Table of elastic constant C11 and volume per atom for crystals of space group P4/mmm

Listed below are 8 crystals of space group P4/mmm with their elastic constant C11 and volume per atom. All values were computed with MACE-MPA-0 using MACE.

| crystal | C11 (GPa) | volume per atom (Å³) |
|---|---|---|
| BaRu2PbO6 | 210.9 | 13.1 |
| ZrRuN2 | 363.8 | 11.1 |
| Ba4Sn5PbO15 | 244.9 | 14.5 |
| GaInTe2 | 67.2 | 28.5 |
| LaGa5Co | 153.3 | 18.9 |
| ZrTaC2 | 613.1 | 12.1 |
| CaZrSeO2 | 250.3 | 19.1 |
| ZrHfSiC | 275.6 | 16.2 |

The volume per atom ranges from 11.1 Å³ for ZrRuN2 to 28.5 Å³ for GaInTe2. Crystals with a higher elastic constant C11 tend to have a smaller volume per atom. Compare CaZrSeO2 and BaRu2PbO6. The elastic constant C11 is higher for CaZrSeO2 (250.3 GPa) than for BaRu2PbO6 (210.9 GPa), while the volume per atom is larger for CaZrSeO2 (19.1 Å³) than for BaRu2PbO6 (13.1 Å³).